A table of formation energy and effective electron mass for crystals that contain boron

We calculated the formation energy and effective electron mass of 8 crystals that contain boron with r2SCAN+D4, using the unnamed code, and collected the results in the table below.

| crystal | structure | formation energy (eV/atom) | electron mass (mₑ) |
|---|---|---|---|
| GaBAsN | P-6m2 | 0.077 | 0.112 |
| B2PN | P-6m2 | 0.123 | 0.120 |
| InAg2BS4 | I-4 | −0.511 | 0.202 |
| B6P5N | P31m | −0.448 | 0.324 |
| B3P2N | Cmc2_1 | −0.476 | 0.357 |
| B3PN2 | Cmc2_1 | −0.636 | 0.383 |
| B2PN | Pmn2_1 | −0.394 | 0.616 |
| SiBPN4 | R3 | −0.992 | 1.566 |

As a rule, a larger effective electron mass comes with a lower formation energy here, with some exceptions. B2PN (Pmn2_1) and InAg2BS4 go against this. B2PN (Pmn2_1) has the larger effective electron mass (0.616 mₑ against 0.202 mₑ), yet its formation energy is higher (−0.394 eV/atom against −0.511 eV/atom). The formation energy is highest for B2PN (P-6m2) (0.123 eV/atom) and lowest for SiBPN4 (−0.992 eV/atom).